## Table of mean nearest-neighbour distance and effective electron mass for crystals that contain scandium

The table lists 10 crystals that contain scandium with their mean nearest-neighbour distance and effective electron mass. All values were calculated with PBEsol in VASP.

| crystal | mean nearest-neighbour distance (Å) | electron mass (mₑ) |
|---|---|---|
| SrSc2SnO6 (R32) | 2.0346 | 0.4 |
| ScAl2B3N6 (P31m) | 1.6539 | 0.8 |
| ScAl3B4N8 (Pm) | 1.6447 | 1.2 |
| Cs2ScAgCl6 (P-3m1) | 2.7368 | 1.5 |
| ScGa3O6 (R3) | 1.9455 | 0.3 |
| ScAl6GaN8 (Pm) | 1.9036 | 0.3 |
| ScAl7N8 (P3m1) | 1.9090 | 1.0 |
| ScInN2 (Amm2) | 2.2452 | 0.3 |
| ScInBN3 (Cm) | 1.7704 | 0.4 |
| KSc2AgS4 (P2/m) | 2.6318 | 0.7 |

These data show no clear dependence of the mean nearest-neighbour distance on the effective electron mass. Cs2ScAgCl6 has the largest mean nearest-neighbour distance, with 2.7368 Å. ScAl3B4N8 has the smallest, with 1.6447 Å.